## Computed formation energy and minimum direct gap for crystals of four elements

The table below lists the formation energy and minimum direct gap of 13 crystals of four elements, calculated with PBE in Quantum ESPRESSO 7.5. As a quantity determined by the formula, the mean atomic mass is not among the calculated results.

```
crystal	structure	formation energy (eV/atom)	minimum direct gap (eV)	mean atomic mass (u)
MgZn5Se3S3	P3m1	-0.847	1.432	57.02
KHf2BiO6	Pmm2	-2.676	3.255	70.11
LaLuNb2O8	C2	-3.139	3.795	52.31
Zn4TeSeS2	R3m	-0.647	0.236	66.53
ZrHgB2O6	R-3	-2.270	2.943	40.94
MgZn2HgSe4	Pmm2	-0.696	0.647	83.94
YSc2GaN4	P4/mmm	-1.301	0.299	38.07
Al3GaSb2As2	Fmm2	-0.280	0.486	68.00
Ba3SrI4O2	Cm	-2.271	3.374	103.92
Ag6TeSBr2	C2	-0.172	0.416	96.67
Sr2ZrHfO6	Amm2	-3.260	3.882	54.09
ScBiTeO2	I4mm	-1.757	1.490	82.71
Rb6ScAlO6	Cm	-1.926	2.522	48.62
```

Among these crystals, Sr2ZrHfO6 shows the largest minimum direct gap (3.882 eV), while Zn4TeSeS2 shows the smallest (0.236 eV). Across the table, the formation energy is usually lower where the minimum direct gap is larger. Against this tendency, the formation energy of MgZn2HgSe4 is higher than that of YSc2GaN4, −0.696 eV/atom as opposed to −1.301 eV/atom, even though MgZn2HgSe4 has the larger minimum direct gap of the two (0.647 eV as opposed to 0.299 eV).